This data set lists the surface energy, work function and density of states near the Fermi level of 16 films with (110) faces, all calculated with PBE in GPAW.

| crystal | crystal structure | film | surface energy (J/m²) | work function (eV) | DOS within 0.2 eV of the Fermi level (states/eV per atom) |
|---|---|---|---|---|---|
| FeNiPt2(110) | P4/mmm | 3.8 Å | 2.0 | 5.13 | 1.30 |
| MoB4(110) | Immm | 5.1 Å | 2.0 | 4.91 | 0.40 |
| CoSi2(110) | fluorite | 11.4 Å | 1.7 | 4.86 | 0.48 |
| Fe3C2(110) | I4/mmm | 8.0 Å | 0.6 | 4.85 | 0.70 |
| WMo(110) | P4/mmm | 6.7 Å | 3.1 | 4.78 | 1.04 |
| AlAgRhRu(110) | F-43m | 6.6 Å | 1.6 | 4.76 | 1.27 |
| Al2CoCu(110) | Cmme | 6.4 Å | 1.5 | 4.68 | 0.66 |
| FeNi3B2(110) | Fmm2 | 5.4 Å | 2.3 | 4.60 | 0.86 |
| CdCu2(110) | I4/mmm | 10.9 Å | 1.0 | 4.48 | 0.40 |
| NiCuAgSn(110) | F-43m | 8.9 Å | 0.7 | 4.36 | 0.46 |
| TiNbSi4(110) | F222 | 8.4 Å | 2.3 | 4.19 | 0.47 |
| TiVSi4(110) | F222 | 8.1 Å | 2.3 | 4.13 | 0.67 |
| TiC(110) | rock salt | 12.3 Å | 3.6 | 3.90 | 0.36 |
| LiGa2Pd(110) | Heusler | 8.8 Å | 0.7 | 3.67 | 0.36 |
| HfTaC2(110) | P4/mmm | 9.1 Å | 1.5 | 3.42 | 0.22 |
| CsNaAu2(110) | P4/mmm | 11.1 Å | 0.1 | 2.99 | 0.09 |

There is a tendency, with some exceptions, for the work function to be larger in crystals where the density of states near the Fermi level is higher. Compare FeNi3B2(110) with MoB4(110). Although FeNi3B2(110) has the higher density of states near the Fermi level (0.86 states/eV per atom, against 0.40 states/eV per atom for MoB4(110)), its work function of 4.60 eV is smaller than the 4.91 eV of MoB4(110). The same kind of exception appears for AlAgRhRu(110) and CoSi2(110). Although AlAgRhRu(110) has the higher density of states near the Fermi level, with 1.27 states/eV per atom against 0.48 states/eV per atom, the work function of AlAgRhRu(110) is smaller, at 4.76 eV compared with 4.86 eV for CoSi2(110). If the table is split into the 3 crystals that contain iron and the rest, the mean work function is 4.86 eV for the first group and 4.24 eV for the second.